## Computed volumes per atom of crystals of space group R-3m

The table gives volumes per atom of 11 crystals of space group R-3m. These are calculated values, obtained with LDA in CP2K. The calculations do not give the mean atomic mass. The formula fixes it.

| crystal | volume per atom (Å³) | mean atomic mass (u) |
|---|---|---|
| AgSn | 20.6 | 113.29 |
| Ga2GeTe4 | 25.9 | 103.21 |
| MgCdTe2 | 26.4 | 97.98 |
| Cd5TeS4 | 20.9 | 81.79 |
| GaAs | 22.5 | 72.32 |
| AlCd | 18.6 | 69.70 |
| Zn5TeS4 | 16.8 | 58.27 |
| KYS2 | 24.0 | 48.03 |
| AlSiS | 20.6 | 29.04 |
| Sc3NO3 | 12.0 | 28.12 |
| Ti2AlB6 | 8.1 | 20.84 |

The trend is positive. Crystals whose volume per atom is larger usually show a higher mean atomic mass. Compare KYS2 and AgSn. Volume per atom: 24.0 Å³ and 20.6 Å³. Mean atomic mass: 48.03 u and 113.29 u. So KYS2 has the larger volume per atom but the lower mean atomic mass. Compare also AlSiS with Zn5TeS4. The volume per atom is larger for AlSiS (20.6 Å³) than for Zn5TeS4 (16.8 Å³). The mean atomic mass does not follow. It is lower for AlSiS (29.04 u) than for Zn5TeS4 (58.27 u). Cd5TeS4 and AlSiS have nearly the same volume per atom (20.9 Å³ and 20.6 Å³). Their mean atomic mass differs clearly: 81.79 u against 29.04 u.